We calculated the net spin moments per atom of 10 crystals of four elements with LDA in GPAW. The results are collected in the table below. The crystal structures were relaxed beforehand with a different method, PBEsol. The mean atomic mass follows from the chemical formula alone, so it is not a calculated result.

```
crystal      structure  net moment per atom (μB)  mean atomic mass (u)
MnAg2SnS4        I-42m                      0.61                 64.70
Y2MnCoPb2        P-4m2                      0.54                117.68
Nb2CrCN2          Imm2                      0.27                 46.31
TiV2WO8             Pm                      0.26                 38.47
Hf3Ti2CrN6          Pm                      0.14                 63.94
Hf4NbCrN6        P-3m1                      0.14                 78.58
Hf2TiWO8            Pm                      0.00                 59.72
Co5Ni3SiGe3       P3m1                      0.00                 59.73
HfTi2NbO8         Cmm2                      0.00                 41.26
Mn2CuSbSe4          Cm                      0.00                 76.38
```

For the 3 crystals that contain manganese, the mean net spin moment per atom is 0.38 μB, compared with 0.12 μB for the others. In this table, the net spin moment per atom and the mean atomic mass show no clear relation.